This table holds calculated values of the volume per atom and density of states near the Fermi level for 12 crystals of space group R-3m that contain sulfur. The calculations were done in VASP 6.6.1 at the r2SCAN level. We should keep in mind that the mean atomic mass comes from the formula alone, not from the calculations.

| crystal | mean atomic mass (u) | volume per atom (Å³) | DOS within 0.2 eV of the Fermi level (states/eV per atom) |
|---|---|---|---|
| Ga2TeS | 74.8 | 21.4 | 0.43 |
| In2TeS | 97.3 | 26.2 | 0.49 |
| Zn4SnS5 | 54.1 | 17.7 | 0.11 |
| RbIrS2 | 85.5 | 24.9 | 0.30 |
| Zn2SeS | 60.4 | 17.5 | 0.19 |
| ZrTiS4 | 44.6 | 18.1 | 0.36 |
| Hg2SeS | 128.1 | 22.5 | 0.47 |
| Bi2S3 | 102.8 | 24.5 | 0.18 |
| Al2TeS | 53.4 | 20.9 | 0.45 |
| Cd2TeS | 96.1 | 24.2 | 0.20 |
| Cd4SnSe3S2 | 86.9 | 22.7 | 0.10 |
| GeSb2S4 | 63.5 | 23.4 | 0.37 |

Crystals with a higher mean atomic mass mostly have a larger volume per atom as well, although this is a tendency rather than a strict rule. Compare Hg2SeS with RbIrS2. Although the mean atomic mass of Hg2SeS (128.1 u) is higher than that of RbIrS2 (85.5 u), the volume per atom of Hg2SeS (22.5 Å³) is smaller than that of RbIrS2 (24.9 Å³). Consider Al2TeS 20.9 Å³, Ga2TeS 21.4 Å³, In2TeS 26.2 Å³. Here a single element is replaced by the one below it in the same group, and each time the volume per atom increases.